Point defects in crystals that contain arsenic: maximum shift of a host atom and defect formation energy

What follows are the calculated maximum shift of a host atom and defect formation energy of 9 point defects in crystals that contain arsenic. The method was PBEsol, and the program was VASP 6.6.1.

| crystal | crystal structure | defect | max. shift of a host atom (Å) | defect formation energy (eV) |
|---|---|---|---|---|
| BaNaCeAsO6 | F-43m | Na-on-Ce antisite, cell of 40 atoms | 0.30 | 9.485 |
| Al3InAs3N | Cm | Al vacancy (site 1 of 2), cell of 31 atoms | 0.42 | 3.686 |
| GaInAs2 | P3m1 | As vacancy (site 6 of 6), cell of 35 atoms | 1.07 | 2.606 |
| In3AsP2 | I-4m2 | As vacancy, cell of 29 atoms | 0.44 | 2.269 |
| B3SbAsP | P3m1 | H interstitial, cell of 25 atoms | 0.38 | 1.798 |
| BaZn2As2 | I4/mmm | Zn vacancy, cell of 24 atoms | 0.14 | 1.345 |
| GaIn3As3P | Pmm2 | In-on-Ga antisite, cell of 32 atoms | 0.14 | 0.229 |
| Al3In4As2P5 | R3m | P-on-As antisite (next to 1 Al and 3 In), cell of 42 atoms | 0.08 | -0.209 |
| AlIn4As4P | Cm | Al-on-In antisite (site 2 of 4), cell of 30 atoms | 0.14 | -0.459 |

Of all the crystals here, the As vacancy in GaInAs2 has the largest maximum shift of a host atom, at 1.07 Å. The P-on-As antisite in Al3In4As2P5 has the smallest, at 0.08 Å. Look down the table, and a pattern appears. A higher defect formation energy generally goes with a larger maximum shift of a host atom. The Na-on-Ce antisite in BaNaCeAsO6 and the As vacancy in In3AsP2 break the pattern. The defect formation energy of the Na-on-Ce antisite in BaNaCeAsO6, 9.485 eV, is higher than the 2.269 eV of the As vacancy in In3AsP2. Even so, its maximum shift of a host atom is smaller: 0.30 Å against 0.44 Å.

No defect here is charged. Atoms added or removed are exchanged with the pure elements.